# Computed mean nearest-neighbour distance and density of states near the Fermi level of crystals that contain tin

This table holds the mean nearest-neighbour distance and density of states near the Fermi level that I calculated for 15 crystals that contain tin. The calculations were done with PBE in CP2K 2026.2. I did not calculate the mean atomic mass. It is taken from the formula of each crystal.

```
crystal           structure  mean atomic mass (u)  mean nearest-neighbour distance (Å)  DOS within 0.2 eV of the Fermi level (states/eV per atom)
GeSnPb2                 R3m                 151.4                               2.8431                                                      0.252
SiSn              CsCl type                  73.4                               3.0420                                                      0.554
Ag2Sn          antifluorite                 111.5                               2.8566                                                      0.414
NbSnPb2O6            P4/mmm                  72.2                               2.2109                                                      0.297
NbSnO3     cubic perovskite                  51.9                               2.2064                                                      0.428
Ag5PdSn2               Pmm2                 110.4                               2.9177                                                      0.296
NiPtSn2               P-3m1                 122.8                               2.6672                                                      0.462
Ti2SnPbS6            P4/mmm                  61.4                               2.5817                                                      0.302
AuPtSn8                C222                 134.2                               2.8601                                                      0.403
SnP               rock salt                  74.8                               2.8141                                                      0.330
Ge2SnPb              Pmn2_1                 117.8                               2.7266                                                      0.129
Y6SnPb               P4/mmm                 107.4                               3.4297                                                      1.495
CuAg5Sn2               Pmm2                 105.0                               2.9257                                                      0.296
SnAs              rock salt                  96.8                               2.9183                                                      0.334
Hf4Ge3Sn                R3m                 131.3                               2.7447                                                      0.397
```

I find the highest density of states near the Fermi level for Y6SnPb (1.495 states/eV per atom) and the lowest for Ge2SnPb (0.129 states/eV per atom). I see no clear relation between the density of states near the Fermi level and the mean nearest-neighbour distance in this table. A pair with similar density of states near the Fermi level but distinct mean nearest-neighbour distance is NbSnPb2O6 (0.297 states/eV per atom, 2.2109 Å) and CuAg5Sn2 (0.296 states/eV per atom, 2.9257 Å).